Crystals that contain oxygen: band gaps

We calculated the band gaps of 14 crystals that contain oxygen. The method was vdW-DF-cx, and the program was VASP 6.6.1. Structural relaxation was done separately, using r2SCAN. The mean atomic mass is given for reference. It is obtained from the formula, not from the calculations.

| crystal | structure | mean atomic mass (u) | band gap (eV) |
|---|---|---|---|
| IrO2 | rutile | 74.7 | 0.0 |
| Ir3WO8 | Immm | 74.0 | 0.0 |
| IrWO4 | I4_1md | 73.3 | 0.0 |
| WO2 | rutile | 71.9 | 0.0 |
| TiBiO3 | R-3c | 61.0 | 0.0 |
| Sr2PdO3 | Immm | 54.9 | 0.2 |
| KTaO3 | Cmcm | 53.6 | 4.1 |
| AlWO4 | Cmmm | 45.8 | 0.0 |
| Sr2MgTeO6 | Fm-3m | 42.3 | 2.7 |
| BaSr2Ti3O9 | P4/mmm | 40.0 | 1.8 |
| TaNbAl2O8 | Cm | 38.0 | 3.1 |
| Na3SbO4 | P-43n | 31.8 | 2.5 |
| V2MoO8 | Cmm2 | 29.6 | 0.9 |
| Na2H3CO4F | P2_1/m | 13.1 | 5.4 |

The mean band gap is 0.0 eV for the 4 crystals that contain tungsten. It is 2.1 eV for all other crystals listed. Mean atomic mass and band gap tend to move in opposite directions. Where the mean atomic mass is higher, the band gap is usually smaller. The trend does not hold for KTaO3 and V2MoO8. KTaO3 has a higher mean atomic mass than V2MoO8 (53.6 u and 29.6 u). Its band gap of 4.1 eV is still larger than the 0.9 eV of V2MoO8.